### Poisson's ratio and longitudinal speed of sound across crystals that contain tantalum

The table lists the Poisson's ratio and longitudinal speed of sound of 14 crystals that contain tantalum, all calculated with SevenNet-l3i5 in SevenNet 0.13.0.

```
crystal      structure  Poisson's ratio  longitudinal speed of sound (km/s)
TaV3B4             P-1           0.2567                               7.624
TaAs          wurtzite           0.4031                               4.474
TaW               Cmmm           0.3914                               4.316
TaWMo2As2P2       Pmm2           0.3164                               5.099
Ta9FeCoS6          P-6           0.3754                               3.608
TaNbCN              C2           0.3106                               6.807
La2TaNbO8           C2           0.3165                               5.095
TaAlN2           P-3m1           0.2513                               7.131
Sr2TaFeO6       P4/mmm           0.2572                               6.438
TaSiC2          P6_3mc           0.3368                               5.920
ZrTi2TaN4         C2/m           0.3205                               7.073
TaNbB4            Immm           0.2831                               7.266
LaScTa2O8           Cm           0.2927                               4.538
Ta2Nb3C5          C2/m           0.2754                               7.156
```

At the top of the range in Poisson's ratio stands TaAs with 0.4031. At the bottom stands TaAlN2 with 0.2513. The table shows a tendency for the Poisson's ratio to decrease as the longitudinal speed of sound increases. One exception involves ZrTi2TaN4 and LaScTa2O8. Although ZrTi2TaN4 has the higher longitudinal speed of sound, with 7.073 km/s against 4.538 km/s, its Poisson's ratio of 0.3205 is higher than that of LaScTa2O8, 0.2927.

Some of these crystals exist only on paper, and calculations of this kind do not show whether all of them can be made.